The table lists the formation energy, mean nearest-neighbour distance and density of 13 crystals of space group C222, calculated with r2SCAN in VASP 6.6.1.

```
crystal      formation energy (eV/atom)  mean nearest-neighbour distance (Å)  density (g/cm³)
In3As2P                         -0.3818                               2.5953             5.28
CuAuSn8                          0.0801                               2.7964             8.12
NiAgSn8                          0.0681                               2.7241             7.67
HfW3O8                          -2.2927                               1.9855            10.42
Hf3VSi8                         -0.4284                               2.5643             7.43
Hf2CoNi3Si4                     -0.7635                               2.3637             8.80
Zr3TaSi8                        -0.5023                               2.6086             5.89
ZrTaNb2Si8                      -0.4836                               2.5688             6.29
Ga8AgAu                          0.0220                               2.6121             7.76
Al8Cu3Ru                        -0.2313                               2.5140             4.77
ZnBe2Br6                        -1.0941                               2.2164             3.04
Al8CuAg3                         0.0387                               2.6085             5.02
ZrHfNb2O8                       -3.2207                               2.0436             5.92
```

Where the formation energy is higher, the mean nearest-neighbour distance is mostly larger too. Contrary to this tendency, the mean nearest-neighbour distance of Al8Cu3Ru (2.5140 Å) is smaller than that of Zr3TaSi8 (2.6086 Å), even though the formation energy of Al8Cu3Ru (-0.2313 eV/atom) is higher than that of Zr3TaSi8 (-0.5023 eV/atom).